Table of elastic constant C33, bulk modulus, product of resistivity and mean free path and basal-plane Drude plasma energy for crystals that contain nitrogen

The table lists the elastic constant C33, bulk modulus, product of resistivity and mean free path and basal-plane Drude plasma energy of 10 crystals that contain nitrogen, calculated with PBEsol in VASP 6.6.1.

| crystal | C33 (GPa) | bulk modulus (GPa) | resistivity × mean free path (×10⁻¹⁶ Ω m²) | basal-plane Drude plasma energy (eV) |
|---|---|---|---|---|
| Mg2Ni3N (R-3m) | 242.0 | 144 | 12.61 | 3.5 |
| TiTaN (P3m1) | 460.6 | 247 | 22.69 | 2.9 |
| HfTi2CN2 (P-3m1) | 488.7 | 267 | 9.35 | 6.5 |
| Ta3VN2 (P3m1) | 449.8 | 276 | 10.70 | 5.2 |
| Ti2NbC2N (I4mm) | 618.5 | 294 | 8.69 | 6.1 |
| TiNb2CN2 (P-6m2) | 786.3 | 298 | 9.22 | 4.4 |
| TaMoN (R3m) | 463.5 | 303 | 9.21 | 4.8 |
| TiNb2N3 (P-6m2) | 798.9 | 314 | 20.12 | 3.2 |
| TaNb2CN2 (P3m1) | 826.9 | 328 | 14.10 | 4.5 |
| Nb2WCN2 (P3m1) | 824.5 | 354 | 37.48 | 2.3 |

Crystals with a higher elastic constant C33 tend to have a higher bulk modulus as well, though not without exceptions. One departure from this is found for Ti2NbC2N compared with TaMoN. The elastic constant C33 is higher for Ti2NbC2N (618.5 GPa against 463.5 GPa), but the bulk modulus is lower (294 GPa against 303 GPa).

If the table is divided, the 5 crystals that contain niobium give a mean bulk modulus of 318 GPa, and the others give 247 GPa. For Nb2WCN2, a bulk modulus of 354 GPa is obtained, the highest in the table. The lowest, 144 GPa, is obtained for Mg2Ni3N. Whether each of these crystals can actually be made is not established by such calculations, and some exist only on paper.